# Lattice parameter a and density of states near the Fermi level of crystals with the rock-salt structure

Below are 10 crystals with the rock-salt structure. For each, lattice parameter a and density of states near the Fermi level were computed with HSE06 in the unnamed plane-wave code.

| crystal | a (Å) | DOS within 0.2 eV of the Fermi level (states/eV per atom) |
|---|---|---|
| ZrC | 4.69 | 0.11 |
| GaTe | 5.85 | 0.37 |
| GaSe | 5.47 | 0.39 |
| ZrO | 4.55 | 0.39 |
| HgSe | 5.73 | 0.43 |
| GaP | 5.11 | 0.47 |
| GaAs | 5.33 | 0.49 |
| TaO | 4.44 | 0.51 |
| GaSb | 5.74 | 0.51 |
| ZrS | 5.19 | 0.54 |

Density of states near the Fermi level and lattice parameter a show no clear relation in this table. Down one group of the periodic table: GaP 0.47 states/eV per atom, GaAs 0.49 states/eV per atom, GaSb 0.51 states/eV per atom. The density of states near the Fermi level rises at each step.